### Work function, mean nearest-neighbour distance and surface energy of films with (001) faces that contain antimony

The table below lists the work function, mean nearest-neighbour distance and surface energy of 10 films with (001) faces that contain antimony, which I calculated with PBEsol in VASP.

| crystal | crystal structure | film | work function (eV) | mean nearest-neighbour distance (Å) | surface energy (J/m²) |
|---|---|---|---|---|---|
| OsSbS(001) | P2_1/c | 8.7 Å | 4.6 | 2.37 | 1.409 |
| Ni2PdSb4(001) | C2/m | 15.9 Å | 4.6 | 2.57 | 0.634 |
| YSb(001) | rock salt | 9.2 Å | 4.0 | 3.01 | 0.648 |
| PdSb2(001) | C2/c | 15.0 Å | 4.6 | 2.62 | 0.836 |
| SbTe2I(001) | Pmma | 5.7 Å | 5.2 | 2.97 | 0.275 |
| CoSb2(001) | P2_1/c | 5.8 Å | 4.3 | 2.43 | 0.899 |
| Ni3Sb4(001) | C2/m | 5.2 Å | 4.4 | 2.54 | 0.396 |
| CoSbS(001) | Pbca | 17.3 Å | 4.6 | 2.27 | 0.884 |
| OsSbSe(001) | P2_1/c | 8.8 Å | 4.7 | 2.46 | 1.317 |
| RuSbTe(001) | P2_1/c | 9.1 Å | 4.6 | 2.53 | 1.001 |

No crystal in the table exceeds YSb(001) in mean nearest-neighbour distance (3.01 Å), and none falls below CoSbS(001) (2.27 Å). Crystals with a higher surface energy tend to have a smaller mean nearest-neighbour distance, though not in every case. One exception is OsSbSe(001): its surface energy is higher than that of CoSbS(001) (1.317 J/m² against 0.884 J/m²), yet its mean nearest-neighbour distance is larger (2.46 Å against 2.27 Å).